## Results for films with (010) faces: ionisation energy, electron affinity and band gap

The table below lists ionisation energy, electron affinity and band gap for 11 films with (010) faces, all calculated with rev-vdW-DF2 in CP2K. Before these calculations, the structures were relaxed with a different method, PBE.

| crystal | crystal structure | film | ionisation energy (eV) | electron affinity (eV) | band gap (eV) |
|---|---|---|---|---|---|
| Rb2NiTe2(010) | Immm | 8.2 Å | 3.553 | 3.0 | 0.54 |
| Sc4InN5(010) | Immm | 6.8 Å | 4.126 | 3.4 | 0.72 |
| Si3Ge3SnC(010) | Cm | 3.8 Å | 4.759 | 4.0 | 0.71 |
| LiSbSe2(010) | P2_1/m | 11.5 Å | 5.142 | 4.7 | 0.43 |
| Ge3TeSeS(010) | Cm | 6.0 Å | 5.183 | 4.5 | 0.64 |
| AlIn2AsP2(010) | Imm2 | 12.4 Å | 5.340 | 4.2 | 1.12 |
| Ga5AsP4(010) | Cm | 3.9 Å | 5.550 | 3.7 | 1.81 |
| Ga2InN3(010) | Imm2 | 5.0 Å | 6.043 | 5.1 | 0.96 |
| ZrHfSeO3(010) | – | 10 Å, Se at the surface | 6.663 | 4.8 | 1.91 |
| ZrHfSO3(010) | – | 10 Å, S at the surface | 7.243 | 4.9 | 2.35 |
| ZrHfO4(010) | – | 10 Å, O at the surface | 7.313 | 4.0 | 3.31 |

The band gap is largest for ZrHfO4(010), at 3.31 eV, and smallest for LiSbSe2(010), at 0.43 eV. Sorting by band gap mostly sorts by ionisation energy as well: crystals with a larger band gap generally show a higher ionisation energy. Sc4InN5(010) and LiSbSe2(010) are a case where it does not hold. Sc4InN5(010) has 0.72 eV for band gap and LiSbSe2(010) has 0.43 eV, yet the ionisation energy of Sc4InN5(010) is lower, at 4.126 eV against 5.142 eV. For band gap, the mean is 2.52 eV across the 3 crystals that contain zirconium and 0.87 eV across the others.